**Crystals of four elements and their volume per atom and formation energy**

The table lists volume per atom and formation energy for 13 crystals of four elements. All values were calculated with PBE in VASP.

```
crystal	structure	volume per atom (Å³)	formation energy (eV/atom)
Co3Ru3WMo	P-6m2	13.0	-0.022
HoMn6Zn2Sn4	P6/mmm	17.1	-0.025
GaInAsP	Pc	25.0	-0.290
VW2Si5Ge	Cm	13.7	-0.300
K2Ni3SiAs4	C222	20.5	-0.322
Tm2In4NiAu4	P4/mmm	22.0	-0.335
Nb3CoRu2Ge3	Ima2	15.3	-0.402
Pb4Te2SeS	P2/m	31.8	-0.469
Zn5TeSe2S2	R3m	23.3	-0.654
Li2CdSiSe4	I-4	24.9	-0.833
LaCuAsCl	R3m	34.1	-0.888
LiScIr4O8	F-43m	12.2	-1.078
La2CrFeO6	R-3	12.2	-2.584
```

The formation energy and the volume per atom of these crystals vary independently, as far as the table shows.